## Lattice parameter a, maximum zone-centre phonon frequency without LO shift and band gap for a set of crystals of the ReO3 type

The table lists the lattice parameter a, maximum zone-centre phonon frequency without LO shift and band gap of 10 crystals of the ReO3 type, as calculated with r2SCAN in the unnamed code.

```
crystal	a (Å)	max. phonon at Γ, no LO shift (cm⁻¹)	band gap (eV)
OsO3	3.729	750.9	0.0
ReO3	3.747	709.3	0.0
Cu3N	3.787	667.9	0.2
MoO3	3.790	527.0	0.2
WO3	3.796	576.5	0.9
Li3N	3.862	679.1	1.2
Au3N	4.282	440.4	0.4
Cu3P	4.341	439.5	0.6
Cu3As	4.530	337.4	0.9
Na3N	4.709	386.9	0.0
```

The lattice parameter a ranges from 3.729 Å for OsO3 to 4.709 Å for Na3N. Crystals with a higher maximum zone-centre phonon frequency without LO shift tend to have a smaller lattice parameter a. An exception is formed by Li3N and MoO3: Li3N has the higher maximum zone-centre phonon frequency without LO shift (679.1 cm⁻¹ against 527.0 cm⁻¹), yet its lattice parameter a is larger (3.862 Å against 3.790 Å).